Calculations with SevenNet at the SevenNet-0 level supply the outward shift of the neighbours and defect formation energy of the 13 point defects in crystals that contain carbon assembled in the table.

| crystal | crystal structure | defect | mean outward shift of neighbours (Å) | defect formation energy (eV) |
|---|---|---|---|---|
| Si3Ge2SnC2 | P3m1 | C vacancy (next to 3 Si and 1 Sn), cell of 31 atoms | 0.11 | -0.04 |
| Ti2CN | R-3m | Ti vacancy, cell of 27 atoms | 0.07 | 5.28 |
| Ti4C3N | R-3m | N-on-C antisite (site 1 of 2), cell of 32 atoms | 0.01 | -1.78 |
| HfSiC2 | R3m | Hf-on-Si antisite, +2.25% biaxial strain in the (0001) plane, cell of 28 atoms | 0.20 | -0.63 |
| Hf2SnC | P6_3/mmc | Hf vacancy, cell of 31 atoms | 0.14 | 3.73 |
| Li2Se3C | P6_3/mcm | Se vacancy, cell of 35 atoms | 0.46 | 0.52 |
| TaGaC2 | R3m | Ga-on-Ta antisite, cell of 28 atoms | 0.01 | 2.04 |
| In2TeC | R3m | In vacancy (3-fold site), −1% biaxial strain in the (0001) plane, cell of 27 atoms | 0.55 | 3.14 |
| Nb2CS | P6_3/mmc | S vacancy, cell of 31 atoms | -0.11 | 1.92 |
| HfNbC2 | P4/mmm | Nb vacancy, cell of 31 atoms | 0.08 | 5.22 |
| Zr3Hf2CN4 | R3m | Zr vacancy (site 1 of 3), cell of 29 atoms | 0.10 | 4.72 |
| SiC | R3m | Si-on-C antisite (site 2 of 5), cell of 40 atoms | 0.31 | 4.79 |
| Ti3W3C5 | Cm | C vacancy (site 2 of 3), cell of 32 atoms | 0.05 | 0.68 |

The defect formation energy spans the range from -1.78 eV for the N-on-C antisite in Ti4C3N to 5.28 eV for the Ti vacancy in Ti2CN. Within this table, the outward shift of the neighbours and the defect formation energy show no clear relation to each other.

The defects are neutral, and their energies refer to atoms exchanged with the pure elements.